The table lists the static permittivity and Poisson's ratio of 16 crystals that contain magnesium, calculated with PBEsol in VASP 6.6.1.

| crystal | static relative permittivity | Poisson's ratio |
|---|---|---|
| Mg3Te2S (I-4m2) | 7.89 | 0.362 |
| Mg2SeS (P3m1) | 7.08 | 0.361 |
| Mg2SeS (P-4m2) | 6.97 | 0.359 |
| MgZnO2 (Cm) | 7.61 | 0.355 |
| MgZnCdS3 (P3m1) | 8.53 | 0.354 |
| MgZn3F8 (Immm) | 7.14 | 0.342 |
| MgZnS2 (R3m) | 7.96 | 0.340 |
| Mg2Zn2CdTe5 (Imm2) | 10.15 | 0.335 |
| MgZn3Se4 (P-4m2) | 9.48 | 0.325 |
| KMgBO3 (P6_3/mmc) | 7.94 | 0.319 |
| Na4MgCdCl8 (P2/m) | 7.66 | 0.309 |
| MgZnFeH6 (F-43m) | 36.65 | 0.278 |
| Mg2SiGeN4 (Pc) | 8.89 | 0.265 |
| MgSe (rock salt) | 17.22 | 0.223 |
| MgZrN2 (R-3m) | 47.89 | 0.217 |
| LiMgN (half-Heusler) | 10.19 | 0.177 |

Among these crystals, the static permittivity of MgZrN2 is highest, at 47.89. That of Mg2SeS (P-4m2) is lowest, at 6.97. A higher Poisson's ratio mostly goes with a lower static permittivity. MgZnCdS3 departs from this trend: its Poisson's ratio of 0.354 exceeds the 0.309 of Na4MgCdCl8, yet its static permittivity of 8.53 is higher than the 7.66 of Na4MgCdCl8. Crystals that contain nitrogen, 3 in number, average 22.32 in static permittivity, while the rest average 10.94.